**Calculated lattice parameter c, bulk modulus and minimum optical phonon frequency for crystals of the WC type**

Calculations with MACE-MPA-0 in MACE gave lattice parameter c, bulk modulus and minimum optical phonon frequency for 8 crystals of the WC type, as tabulated below.

```
crystal  c (Å)  bulk modulus (GPa)  min. optical phonon at Γ (cm⁻¹)
WN       2.872               500.6                           468.87
AgMo     4.935               152.2                            68.73
NbP      3.307               199.5                           236.09
NbN      2.881               408.1                           524.95
TmSc     5.342                44.0                           108.23
CrC      2.614               290.9                           368.31
NiPd     4.243               168.4                           110.66
HfS      3.438               163.7                           240.78
```

Bulk modulus generally follows minimum optical phonon frequency: crystals whose minimum optical phonon frequency is higher mostly have a higher bulk modulus. NbN and WN run against this tendency. NbN has the higher minimum optical phonon frequency, 524.95 cm⁻¹ against 468.87 cm⁻¹, yet its bulk modulus is lower: 408.1 GPa against 500.6 GPa.